Surface energy, mean nearest-neighbour distance and band gap of films that contain lead, a worked exercise

The table below lists the surface energy, mean nearest-neighbour distance and band gap of 14 films that contain lead, all calculated with PBE in GPAW.

```
crystal          crystal structure    film  surface energy (J/m²)  mean nearest-neighbour distance (Å)  band gap (eV)
PbS(110)                 rock salt   4.3 Å                   0.16                               2.7268          1.764
TaPbSe2(11-20)               P-6m2   3.5 Å                   0.72                               2.6779          0.000
GePbSe2(110)                P4/mmm   9.0 Å                   0.15                               2.8477          0.514
CsPbBr3(010)                  Pnma   4.7 Å                   0.09                               2.9637          3.731
Na6PbO5(100)                  I4mm   3.9 Å                   0.93                               2.1602          0.000
YPbPS(110)                  P4/mmm  11.6 Å                   0.43                               2.8097          0.000
Pb5TeS4(010)                  C2/m   6.5 Å                   0.46                               2.7652          0.200
Si2Ge3Pb(11-20)               P3m1   6.2 Å                   0.60                               2.4754          0.000
SiGePbC(11-20)                 R3m   5.8 Å                   0.90                               2.0910          0.000
PbTe(001)                rock salt  16.4 Å                   0.17                               3.1537          0.868
Si2Pb(11-20)                  P3m1   4.2 Å                   0.57                               2.4945          0.580
PbClF(11-20)              P6_3/mmc   4.3 Å                   0.14                               2.4685          3.813
Pb2ClOF(110)                  Cmme   5.3 Å                   0.28                               2.3240          3.020
Pb2PF(11-20)                  R-3m   4.2 Å                   0.24                               2.4590          1.099
```

The surface energy and the band gap broadly move in opposite directions: the crystals with a higher surface energy are, for the most part, those with a smaller band gap. This does not hold for every pair. Although the surface energy of Pb2ClOF(110) (0.28 J/m²) is higher than that of GePbSe2(110) (0.15 J/m²), the band gap of Pb2ClOF(110) is larger: 3.020 eV against 0.514 eV. Comparing Si2Pb(11-20) with YPbPS(110) gives another exception. Although Si2Pb(11-20) has the higher surface energy, at 0.57 J/m² against 0.43 J/m², its band gap of 0.580 eV is larger than the 0.000 eV found for YPbPS(110). If we group together the 3 crystals that contain silicon, their surface energies average 0.69 J/m². The other crystals average 0.34 J/m².